This entry covers 13 point defects in crystals that contain iron. Their gap between filled and empty levels, outward shift of the neighbours, maximum shift of a host atom and maximum atomic spin moment come from PBEsol calculations run in the unnamed plane-wave code.

| crystal | crystal structure | defect | gap between filled and empty levels (eV) | mean outward shift of neighbours (Å) | max. shift of a host atom (Å) | max. spin moment of an atom (μB) |
|---|---|---|---|---|---|---|
| Ti2FeCuO6 | R3 | Ti vacancy (site 1 of 2), cell of 39 atoms | 0.00 | 0.22 | 0.3 | 3.600 |
| Fe2TeSO8F2 | C2 | O vacancy (site 3 of 4), cell of 27 atoms | 0.59 | -0.02 | 0.3 | 3.679 |
| LaFeBi2O6 | R3 | O vacancy (4-fold site), cell of 29 atoms | 0.00 | -0.04 | 0.8 | 3.467 |
| Mn2FeCuO6 | R3 | O vacancy (3-fold site), cell of 39 atoms | 0.00 | 0.11 | 0.2 | 3.305 |
| FeBO3 | R-3c | B-on-Fe antisite, cell of 40 atoms | 0.71 | -0.07 | 0.3 | 3.637 |
| ScFeO3 | R32 | O vacancy (next to 2 Fe), cell of 39 atoms | 0.13 | 0.15 | 0.2 | 3.444 |
| FeS2 | Pnnm | Fe vacancy, cell of 47 atoms | 0.00 | 0.04 | 0.1 | 0.362 |
| ScFeBi2O6 | R3 | Fe-on-Bi antisite (site 2 of 2), cell of 30 atoms | 0.43 | -0.19 | 0.3 | 3.731 |
| BiFeO3 | R3c | Fe vacancy, cell of 39 atoms | 0.30 | 0.17 | 0.3 | 3.409 |
| CaFeP2O7 | P-1 | O vacancy (site 7 of 7), cell of 43 atoms | 0.23 | -0.13 | 0.1 | 3.401 |
| LaScFeBiO6 | R3 | O vacancy (4-fold site), cell of 29 atoms | 0.04 | 0.04 | 1.3 | 3.526 |
| LiLa2FeO6 | R-3 | Fe-on-Li antisite, cell of 40 atoms | 0.00 | -0.06 | 0.1 | 3.300 |
| MnAlFe2 | Heusler | Fe-on-Mn antisite, cell of 32 atoms | 0.00 | 0.00 | 0.0 | 2.299 |

Averaged over the 3 crystals that contain lanthanum, the gap between filled and empty levels is 0.01 eV. For the rest it is 0.24 eV. Crystals with a larger gap between filled and empty levels mostly have a larger maximum atomic spin moment as well. It does not hold for the O vacancy in CaFeP2O7 and the Ti vacancy in Ti2FeCuO6. Here the crystal with the larger gap between filled and empty levels, the O vacancy in CaFeP2O7 (0.23 eV against 0.00 eV), is also the one whose maximum atomic spin moment is smaller (3.401 μB against 3.600 μB). Likewise, the Fe vacancy in BiFeO3 does not follow the pattern relative to the O vacancy in LaScFeBiO6. Its gap between filled and empty levels is larger (0.30 eV, compared with 0.04 eV for the O vacancy in LaScFeBiO6), and yet its maximum atomic spin moment of 3.409 μB is smaller than the value of 3.526 μB for the O vacancy in LaScFeBiO6.